The elastic constant C13, longitudinal speed of sound, elastic constant C44 and Poisson's ratio in the following table are calculated values. They were obtained with LDA in Quantum ESPRESSO for 18 crystals that contain indium.

<table>
<tr><th>crystal</th><th>structure</th><th>C13 (GPa)</th><th>longitudinal speed of sound (km/s)</th><th>C44 (GPa)</th><th>Poisson's ratio</th></tr>
<tr><td>Al3GaIn2N6</td><td>P3m1</td><td>94.7</td><td>8.102</td><td>135</td><td>0.2355</td></tr>
<tr><td>InBN2</td><td>P-4m2</td><td>166.4</td><td>7.727</td><td>127</td><td>0.2792</td></tr>
<tr><td>AlInO3</td><td>P6_3/mmc</td><td>149.3</td><td>7.572</td><td>121</td><td>0.3038</td></tr>
<tr><td>InB2N3</td><td>P3m1</td><td>122.0</td><td>8.354</td><td>106</td><td>0.2863</td></tr>
<tr><td>GaInO3</td><td>P6_3/mmc</td><td>146.1</td><td>6.718</td><td>97</td><td>0.3249</td></tr>
<tr><td>ScInO3</td><td>R3c</td><td>124.6</td><td>6.956</td><td>75</td><td>0.3229</td></tr>
<tr><td>GaInO3</td><td>R3c</td><td>115.9</td><td>6.447</td><td>73</td><td>0.3125</td></tr>
<tr><td>ScInO3</td><td>P6_3/mmc</td><td>103.5</td><td>6.898</td><td>67</td><td>0.3398</td></tr>
<tr><td>ScInN2</td><td>P-4m2</td><td>132.1</td><td>6.239</td><td>62</td><td>0.3648</td></tr>
<tr><td>AlIn2As3</td><td>P-3m1</td><td>68.2</td><td>4.306</td><td>43</td><td>0.3387</td></tr>
<tr><td>In3AsP2</td><td>I-4m2</td><td>53.8</td><td>4.596</td><td>42</td><td>0.2964</td></tr>
<tr><td>In2AsP</td><td>I-42d</td><td>52.4</td><td>4.455</td><td>41</td><td>0.2976</td></tr>
<tr><td>In3As2P</td><td>I-4m2</td><td>50.9</td><td>4.329</td><td>39</td><td>0.2999</td></tr>
<tr><td>SrIn2H2</td><td>P-3m1</td><td>20.8</td><td>3.854</td><td>33</td><td>0.2105</td></tr>
<tr><td>InP</td><td>wurtzite</td><td>39.8</td><td>4.863</td><td>28</td><td>0.2978</td></tr>
<tr><td>GaInCdTe4</td><td>I-4</td><td>26.9</td><td>3.139</td><td>25</td><td>0.2742</td></tr>
<tr><td>ScInCu2O4</td><td>P-3m1</td><td>121.5</td><td>6.131</td><td>20</td><td>0.3704</td></tr>
<tr><td>InCuO2</td><td>P6_3/mmc</td><td>122.3</td><td>5.425</td><td>18</td><td>0.3757</td></tr>
</table>

In most cases, the crystals whose longitudinal speed of sound is higher are also those whose elastic constant C13 is higher. Not every pair fits. Take Al3GaIn2N6 (longitudinal speed of sound 8.102 km/s, elastic constant C13 94.7 GPa) and ScInN2 (longitudinal speed of sound 6.239 km/s, elastic constant C13 132.1 GPa): Al3GaIn2N6 has the higher longitudinal speed of sound, yet its elastic constant C13 is lower.

The tendency is broken once more by InB2N3 and GaInO3 (P6_3/mmc). Although the longitudinal speed of sound of InB2N3 is higher (8.354 km/s against 6.718 km/s), the elastic constant C13 of InB2N3 is lower, with 122.0 GPa against 146.1 GPa. If you split the table into the 4 crystals that contain phosphorus and the rest, the mean elastic constant C13 is 49.2 GPa for the first group and 108.2 GPa for the second. The elastic constant C13 ranges from 20.8 GPa for SrIn2H2 to 166.4 GPa for InBN2.